The table below lists the surface energy, mean nearest-neighbour distance and density of states near the Fermi level of 8 films that contain rhenium, which I calculated with PBE in Quantum ESPRESSO.

| crystal | crystal structure | film | surface energy (J/m²) | mean nearest-neighbour distance (Å) | DOS within 0.2 eV of the Fermi level (states/eV per atom) |
|---|---|---|---|---|---|
| Ta2RuRe(110) | Heusler | 6.8 Å | 2.636 | 2.7009 | 0.80 |
| RuRe(10-10) | P-3m1 | 9.5 Å | 2.903 | 2.6445 | 0.90 |
| Ni4ReMo(100) | C2/m | 7.6 Å | 2.467 | 2.5117 | 1.09 |
| NbReSi4(100) | C2/m | 11.9 Å | 1.926 | 2.5290 | 0.48 |
| ReWB(110) | Fmmm | 4.0 Å | 3.125 | 2.2677 | 0.56 |
| RhRe(110) | P4/mmm | 3.8 Å | 2.736 | 2.4942 | 1.32 |
| ReW4(100) | C2/m | 12.9 Å | 3.505 | 2.6302 | 0.78 |
| ZrRe2(10-10) | P6_3/mmc | 9.2 Å | 2.733 | 2.7082 | 1.00 |

Knowing the surface energy of a crystal in this table tells us little about its mean nearest-neighbour distance. If we sort the table by mean nearest-neighbour distance, ReWB(110) comes at one end with 2.2677 Å and ZrRe2(10-10) at the other with 2.7082 Å.